## Mean nearest-neighbour distance, maximum zone-centre phonon frequency without LO shift and minimum optical phonon frequency of crystals that contain carbon: calculated values

For 10 crystals that contain carbon, the mean nearest-neighbour distance, maximum zone-centre phonon frequency without LO shift and minimum optical phonon frequency were calculated with VASP at the PBE level. The results are given in the table. The mean atomic mass was determined from the formula of each crystal, not from the calculations.

| crystal | mean nearest-neighbour distance (Å) | mean atomic mass (u) | max. phonon at Γ, no LO shift (cm⁻¹) | min. optical phonon at Γ (cm⁻¹) |
|---|---|---|---|---|
| BaCO3 (R3m) | 1.60 | 39 | 1375.2 | 125.6 |
| KSrCO3F (P-6m2) | 1.85 | 29 | 1399.7 | 66.1 |
| Ga2CO (P3m1) | 1.99 | 42 | 633.4 | 113.2 |
| Si3C (R3m) | 2.03 | 24 | 700.7 | 149.2 |
| Ga2CO (P-6m2) | 2.04 | 42 | 500.0 | -100.8 |
| Si5C (P31m) | 2.10 | 25 | 692.0 | 120.5 |
| Nb4CN3 (Cmmm) | 2.19 | 53 | 679.9 | 96.3 |
| Nb2CN (P-3m1) | 2.22 | 53 | 704.5 | 160.8 |
| TaNb3C4 (Pm-3m) | 2.24 | 63 | 584.0 | 168.3 |
| In2CO (P-6m2) | 2.26 | 64 | 440.4 | 106.4 |

The largest mean nearest-neighbour distance in the table is found for In2CO (2.26 Å), and the smallest for BaCO3 (1.60 Å). The mean atomic mass and the mean nearest-neighbour distance are found to rise together in most cases.

Not every pair fits. For BaCO3 the mean atomic mass is 39 u and the mean nearest-neighbour distance is 1.60 Å. For Si3C they are 24 u and 2.03 Å. The mean nearest-neighbour distance of BaCO3 is smaller, although its mean atomic mass is higher. For Ga2CO (P3m1) relative to Si5C, too, the tendency is not observed. With 42 u against 25 u, the mean atomic mass of Ga2CO (P3m1) is higher, whereas its mean nearest-neighbour distance of 1.99 Å is smaller than the value of 2.10 Å found for Si5C.

By convention, imaginary frequencies are listed in the table with a negative sign, and a structure for which they appear is not stable in this form.